### Computed lattice parameter c and lattice parameter b of crystals of space group Ama2 that contain tungsten

We calculated the lattice parameter c and lattice parameter b of 6 crystals of space group Ama2 that contain tungsten with MACE-MPA-0, using MACE, and collected the results in the table below.

| crystal | c (Å) | b (Å) |
|---|---|---|
| Fe3RuW2 | 4.821 | 8.287 |
| TaW3 | 7.213 | 7.238 |
| TiW3 | 7.132 | 7.139 |
| W3Mo | 7.134 | 7.135 |
| WMo | 7.115 | 7.120 |
| AlWMo2 | 7.031 | 7.035 |

Of all the crystals listed, Fe3RuW2 has the largest lattice parameter b at 8.287 Å, while AlWMo2 has the smallest at 7.035 Å. In this table there is no clear relation between the lattice parameter b and the lattice parameter c. On average, the lattice parameter b is 7.097 Å for the 3 crystals that contain molybdenum and 7.555 Å for all others.